Calculated density of states near the Fermi level and net spin moment per atom of crystals that contain zirconium

We calculated the density of states near the Fermi level and net spin moment per atom of 13 crystals that contain zirconium with PBE, using CP2K 2026.2, and collected the results in the table below. We took structures that had already been relaxed with PBEsol. The mean atomic mass column is derived from the formula alone and is not part of the computed results.

| crystal | structure | mean atomic mass (u) | DOS within 0.2 eV of the Fermi level (states/eV per atom) | net moment per atom (μB) |
|---|---|---|---|---|
| YZrFe4 | F-43m | 67 | 0.62 | 1.06 |
| ZrCo2PbO6 | P4/mmm | 51 | 0.36 | 0.00 |
| ZrTiCr2N4 | Pmm2 | 37 | 0.27 | 0.54 |
| ZrVSe4 | P4/mmm | 76 | 0.35 | 0.34 |
| ZrRuPb2O6 | P4/mmm | 70 | 0.31 | 0.17 |
| Sr2ZrOsO6 | P4/mmm | 55 | 0.35 | 0.00 |
| La2ZrNiO6 | P4/mmm | 52 | 0.18 | 0.11 |
| SrZrFe2O6 | R32 | 39 | 0.45 | 0.61 |
| Zr2VMo2N5 | R3m | 50 | 0.50 | 0.06 |
| Sr2ZrRuO6 | P4/mmm | 46 | 0.46 | 0.00 |
| Sr2ZrRuO6 | Amm2 | 46 | 0.47 | 0.00 |
| ZrTiCrN3 | P3m1 | 39 | 0.38 | 0.34 |
| ZrCr3CN3 | P3m1 | 38 | 0.57 | 0.15 |

In this table there is no clear relation between the net spin moment per atom and the mean atomic mass.